### Calculated Poisson's ratio, Debye temperature and Young's modulus across crystals that contain vanadium

Using SIESTA 5.4.2 with vdW-DF-cx, we calculated the Poisson's ratio, Debye temperature and Young's modulus of 6 crystals that contain vanadium, and the results are collected in the table.

```
crystal  structure  Poisson's ratio  elastic Debye temperature (K)  Young's modulus (GPa)
TiVN2       P4/mmm           0.2489                          895.8                    464
VMn      CsCl type           0.2879                          624.8                    355
Ta2VMn        P2/m           0.3354                          338.4                    216
VRu      CsCl type           0.3688                          404.8                    212
VFe      CsCl type           0.3752                          439.6                    185
VGa         P4/mmm           0.3315                          399.7                    160
```

Crystals with a higher Poisson's ratio mostly have a lower Young's modulus, though there are exceptions. Consider VRu and VGa. Although the Poisson's ratio of VRu is higher (0.3688 against 0.3315), its Young's modulus is higher: 212 GPa against 160 GPa. TiVN2 has the highest Young's modulus in the table, at 464 GPa, and VGa the lowest, at 160 GPa.